## Crystals that contain antimony: volume per atom, Poisson's ratio and Debye temperature

What follows is a table of volume per atom, Poisson's ratio and Debye temperature for 16 crystals that contain antimony, computed with PBE+D3 in CP2K 2026.2. Only the mean atomic mass is not a calculated value here. It is taken from the formula of each crystal.

```
crystal             volume per atom (Å³)  Poisson's ratio  elastic Debye temperature (K)  mean atomic mass (u)
Ca4SbAs (I4mm)                     29.14             0.19                          314.0                 59.50
In2SbP (P-4m2)                     30.83             0.30                          225.0                 95.59
Ga4Sb3P (P-43m)                    27.25             0.23                          281.7                 84.39
LiSbTe2 (R-3m)                     28.18             0.24                          219.6                 95.97
Al3GaSb2As2 (Pm)                   26.41             0.25                          317.5                 68.00
LiSbS2 (R-3m)                      20.33             0.24                          338.7                 48.21
GeSn2Sb (Cm)                       26.41             0.33                          195.2                107.95
BaSb2 (P6/mmm)                     36.14             0.36                          133.5                126.95
GaBSbAs (R3m)                      20.90             0.20                          384.7                 69.30
Al2Ga3Sb3N2 (Imm2)                 20.73             0.28                          322.2                 65.64
Ga4SbP3 (P-43m)                    22.72             0.24                          364.0                 61.70
B4SbAs3 (P-43m)                    14.87             0.14                          603.9                 48.72
Al2SbAs (P-4m2)                    26.40             0.26                          326.7                 62.66
AlBSbAs (R3m)                      20.98             0.21                          411.4                 58.62
InAlSb2 (R3m)                      32.68             0.27                          232.1                 96.33
Al2Ga3Sb3P2 (Imm2)                 25.76             0.24                          320.2                 69.04
```

As a rough guide, the crystals whose Poisson's ratio is higher are mostly the ones whose Debye temperature is lower. The tendency does not hold for Al2Ga3Sb3N2 and LiSbTe2. Although Al2Ga3Sb3N2 has a higher Poisson's ratio (0.28 against 0.24), its Debye temperature (322.2 K) is higher than that of LiSbTe2 (219.6 K). The 3 crystals that contain boron have a mean Poisson's ratio of 0.18, the others one of 0.26.